Minimum direct gaps of crystals of space group I-42d

For 10 crystals of space group I-42d, the table gives minimum direct gaps as calculated with PBEsol+D3(BJ) in GPAW. The crystal structures were relaxed beforehand with another method, r2SCAN. Only the formula is needed for the mean atomic mass, so this column is not a calculated result.

```
crystal  minimum direct gap (eV)  mean atomic mass (u)
Be2TeSe                    3.611                    56
ZnBeS2                     3.007                    35
GaAlN2                     2.949                    31
ZnBeO2                     2.685                    27
ZnBeSe2                    2.421                    58
Mg2TeSe                    2.139                    64
GaAlP2                     1.485                    40
GaAlAs2                    1.209                    62
AlAgSe2                    1.110                    73
Cd2TeSe                    0.466                   108
```

The minimum direct gap is largest for Be2TeSe (3.611 eV) and smallest for Cd2TeSe (0.466 eV). On the whole, the crystals with a higher mean atomic mass are those with a smaller minimum direct gap, with some exceptions. Be2TeSe runs against this: its mean atomic mass is higher than that of ZnBeO2 (56 u against 27 u), yet its minimum direct gap, 3.611 eV, is larger than the 2.685 eV of ZnBeO2. Taking the 4 crystals that contain beryllium as one group, their mean minimum direct gap is 2.931 eV, against 1.560 eV for the rest. Replacing one element by the next heavier member of its group, as in GaAlN2 2.949 eV, GaAlP2 1.485 eV, GaAlAs2 1.209 eV, lowers the minimum direct gap at every step.